**Table of band gaps: crystals of four elements**

This table collects 11 crystals of four elements. Their band gaps were calculated with GPAW at the HSE06@PBE level. The structures used here were relaxed beforehand with PBEsol. No calculation was needed for the mean atomic mass, because it is set by the formula of each crystal.

| crystal | structure | mean atomic mass (u) | band gap (eV) |
|---|---|---|---|
| LaY3Al4O12 | Im-3m | 35 | 4.83 |
| GaTlTeSe | Ima2 | 120 | 0.63 |
| Si4GeSnN8 | Pm | 30 | 4.21 |
| AlIn2AsP2 | I-4m2 | 66 | 1.63 |
| SiGe2PbO8 | Cmmm | 42 | 2.50 |
| MgZn8SnO10 | P-4 | 41 | 1.45 |
| BaMo2Se2O11 | Cmc2_1 | 41 | 4.24 |
| Sr2NbBiO6 | I4/m | 57 | 3.46 |
| SrZnSi2O6 | C2/c | 31 | 6.15 |
| AlGa4As4P | Cm | 64 | 1.81 |
| CaGe2Sn3O6 | Cm | 53 | 1.88 |

On the whole, band gap and mean atomic mass move in opposite directions here: a larger band gap usually comes with a lower mean atomic mass. An example that goes the other way: the band gap of Sr2NbBiO6 (3.46 eV) is larger than that of MgZn8SnO10 (1.45 eV), and still Sr2NbBiO6 has a higher mean atomic mass, 57 u compared with 41 u. LaY3Al4O12 likewise does not follow the tendency when set against Si4GeSnN8. With 4.83 eV, its band gap is larger than the 4.21 eV of Si4GeSnN8, while its mean atomic mass is higher, at 35 u compared with 30 u. The mean band gap is 4.29 eV for the 3 crystals that contain silicon and 2.49 eV for all the others. At the upper end of the band gap range is SrZnSi2O6, with 6.15 eV. At the lower end is GaTlTeSe, with 0.63 eV.